This entry records calculated formation energy, mean nearest-neighbour distance, bulk modulus and Young's modulus for 16 crystals of space group Cm. All values were obtained with rev-vdW-DF2 as implemented in VASP.

```
crystal    formation energy (eV/atom)  mean nearest-neighbour distance (Å)  bulk modulus (GPa)  Young's modulus (GPa)
B3AsN2                        −0.4984                                1.567               138.9                    208
W3SeS5                        −0.8974                                2.430                57.0                     98
AsP5                           0.0322                                2.276                33.4                     62
SbP5                           0.0722                                2.307                32.1                     58
TiPtSe2S2                     −0.8253                                2.416                40.3                     58
Sb4TeSe5                      −0.2543                                2.869                36.5                     56
Sb2Te2Se                      −0.1755                                2.965                34.0                     52
Ga3InS4                       −0.6873                                2.371                32.4                     48
Al3InSe4                      −0.6688                                2.480                28.6                     43
GaIn3S4                       −0.6145                                2.468                30.1                     42
Ga2SeS                        −0.5848                                2.412                25.5                     42
AlInSe2                       −0.6276                                2.492                26.8                     39
AlIn3Se4                      −0.5430                                2.581                26.1                     37
Al2SeS                        −0.8168                                2.378                23.3                     36
Be2BrCl3                      −1.4938                                2.061                12.7                     19
Be2Br3Cl                      −1.3322                                2.116                12.2                     18
```

In most cases, a crystal with a higher Young's modulus also has a higher bulk modulus. The tendency does not hold for SbP5 and Sb2Te2Se. Although the Young's modulus of SbP5 is higher (58 GPa, compared with 52 GPa), its bulk modulus of 32.1 GPa is lower than the 34.0 GPa of Sb2Te2Se. The Young's modulus ranges from 18 GPa for Be2Br3Cl to 208 GPa for B3AsN2.